**Table: density of states near the Fermi level and Fermi velocity for crystals that contain molybdenum**

We calculate density of states near the Fermi level and Fermi velocity for 7 crystals that contain molybdenum with rev-vdW-DF2, using CP2K 2026.2, and list them below. These calculations use structures relaxed earlier with r2SCAN. The atomic mass column needs no calculation. Each value derives from the formula. Some of these crystals exist only on paper. Whether each can be made lies outside what these calculations show.

| crystal | DOS within 0.2 eV of the Fermi level (states/eV per atom) | mean atomic mass (u) | mean Fermi velocity (×10⁵ m/s) |
|---|---|---|---|
| IrRuWMo (Pmmm) | 0.773 | 143.27 | 6.12 |
| Al2WMo (C2/m) | 0.519 | 83.44 | 6.47 |
| PtIrWMo (Pmmm) | 0.603 | 166.77 | 4.90 |
| MoB2 (P6/mmm) | 0.496 | 39.19 | 6.47 |
| TaWMo (Fmm2) | 0.495 | 153.58 | 7.45 |
| WMoN2 (P-6m2) | 0.535 | 76.95 | 6.18 |
| RhIrWMo (Pmmm) | 0.498 | 143.73 | 7.05 |

The Fermi velocity is highest for TaWMo, at 7.45 ×10⁵ m/s, and lowest for PtIrWMo, at 4.90 ×10⁵ m/s. Across the table, Fermi velocities and densities of states near the Fermi level mostly move in opposite directions.

Compare IrRuWMo with PtIrWMo: the Fermi velocity of IrRuWMo is higher at 6.12 ×10⁵ m/s (against 4.90 ×10⁵ m/s), but its density of states near the Fermi level of 0.773 states/eV per atom is higher than the 0.603 states/eV per atom of PtIrWMo. Compare IrRuWMo and WMoN2. Their Fermi velocities nearly match at 6.12 ×10⁵ m/s and 6.18 ×10⁵ m/s, while their densities of states near the Fermi level stand clearly apart at 0.773 states/eV per atom and 0.535 states/eV per atom.